Longitudinal speed of sound, shear modulus, Poisson's ratio and band gap in a set of crystals that contain phosphorus

This section reports calculated values of the longitudinal speed of sound, shear modulus, Poisson's ratio and band gap for 8 crystals that contain phosphorus. All calculations were carried out in VASP at the PBE level.

| crystal | longitudinal speed of sound (km/s) | shear modulus (GPa) | Poisson's ratio | band gap (eV) |
|---|---|---|---|---|
| GaIn4As3P2 (Imm2) | 4.3 | 30 | 0.270 | 0.0 |
| GaIn5P6 (P31m) | 4.8 | 33 | 0.271 | 0.6 |
| CuSnPF (P4/mmm) | 4.6 | 34 | 0.281 | 0.0 |
| BaMg2P2 (P-3m1) | 5.6 | 38 | 0.204 | 1.1 |
| Al2Ga2SbAs2P (Cm) | 5.2 | 38 | 0.243 | 0.2 |
| Al4GaP5 (I-4m2) | 7.4 | 48 | 0.254 | 1.6 |
| Al3P2N (I-4m2) | 8.3 | 56 | 0.270 | 0.8 |
| Mo2AsP (Pmn2_1) | 6.3 | 97 | 0.274 | 0.0 |

- Taken as a group, the 3 crystals that contain arsenic have a mean band gap of 0.1 eV, against 0.8 eV for the rest of the table.
- In general, the Poisson's ratio is lower where the band gap is larger.
- The trend does not hold for all pairs. The band gap of Al3P2N is larger than that of Al2Ga2SbAs2P (0.8 eV against 0.2 eV), but its Poisson's ratio is higher (0.270 against 0.243).